## Point defects in crystals that contain germanium: density of states near the Fermi level and maximum shift of a host atom

This table contains calculated values of density of states near the Fermi level and maximum shift of a host atom for 15 point defects in crystals that contain germanium. All calculations were done in the unnamed plane-wave code using PBE.

| crystal | crystal structure | defect | DOS within 0.4 eV of the Fermi level (states/eV per atom) | max. shift of a host atom (Å) |
|---|---|---|---|---|
| Si5Ge3Sn6 | Cm | Si vacancy (next to 1 Ge and 3 Si), cell of 27 atoms | 0.27 | 2.227 |
| FeGe | P6/mmm | Ge interstitial, cell of 37 atoms | 0.79 | 1.186 |
| TaSi3Ge2C2 | Pm | Cu interstitial, cell of 33 atoms | 0.24 | 0.562 |
| LaPd2Ge2 | I4/mmm | O interstitial, cell of 26 atoms | 0.53 | 0.340 |
| Pt4SiGe | Cmmm | Pt-on-Si antisite, cell of 24 atoms | 0.40 | 0.336 |
| NiPt3Si3Ge | Pm | H interstitial, cell of 33 atoms | 0.30 | 0.236 |
| Pd2Pt2Si3Ge | Pm | Pt vacancy (next to 2 Ge, 4 Pd and 4 Si), cell of 31 atoms | 0.28 | 0.207 |
| WMoSi3Ge | Amm2 | Ge vacancy, cell of 35 atoms | 0.31 | 0.203 |
| GeC | Imm2 | H interstitial, cell of 31 atoms | 0.25 | 0.190 |
| NiPtSiGe | P2_1/m | Pt vacancy, cell of 31 atoms | 0.38 | 0.184 |
| Ge2Sn3 | R-3m | Ge-on-Sn antisite (next to 3 Ge and 1 Sn), cell of 30 atoms | 0.11 | 0.155 |
| Ni2SiGe | Pmm2 | Si vacancy, cell of 31 atoms | 0.51 | 0.152 |
| La4InGe4Sn | P4/m | La vacancy, cell of 29 atoms | 0.51 | 0.103 |
| CaLaCu4Ge4 | C2/m | Cu vacancy (site 2 of 2), cell of 29 atoms | 0.36 | 0.103 |
| WMoSi2Ge2 | Cmmm | W vacancy, cell of 35 atoms | 0.17 | 0.088 |

- The maximum shift of a host atom ranges from 0.088 Å for the W vacancy in WMoSi2Ge2 to 2.227 Å for the Si vacancy in Si5Ge3Sn6.
- No clear relation between the density of states near the Fermi level and the maximum shift of a host atom can be seen in this table.
- The mean maximum shift of a host atom is 0.828 Å for the 3 crystals that contain tin and 0.316 Å for all other crystals in the table.